Calculated band gaps are given for 8 crystals that contain lead, using HSE03 as implemented in VASP. Crystal structures were relaxed beforehand with PBEsol. Unlike the other columns, the mean atomic mass comes from the formula alone.

| crystal | band gap (eV) | mean atomic mass (u) |
|---|---|---|
| RbPb2AsBr2 (P-6m2) | 0.389 | 122.43 |
| MgPbTeSe (R3m) | 0.775 | 109.52 |
| SnPbTeS (R3m) | 0.245 | 121.39 |
| TaPbSbO6 (F-43m) | 4.205 | 67.32 |
| PbTiO3 (cubic perovskite) | 2.478 | 60.61 |
| CdSn2PbTe3Se (Pmmm) | 0.000 | 127.35 |
| BaTi2PbO6 (Fm-3m) | 2.826 | 53.63 |
| CaSnPbCl6 (P312) | 3.576 | 64.30 |

The data show a tendency for mean atomic mass to be lower where band gap is larger. This does not hold for TaPbSbO6 and PbTiO3: TaPbSbO6 has the larger band gap (4.205 eV against 2.478 eV), but its mean atomic mass is higher (67.32 u against 60.61 u). We find the smallest band gap for CdSn2PbTe3Se, 0.000 eV, and the largest for TaPbSbO6, 4.205 eV.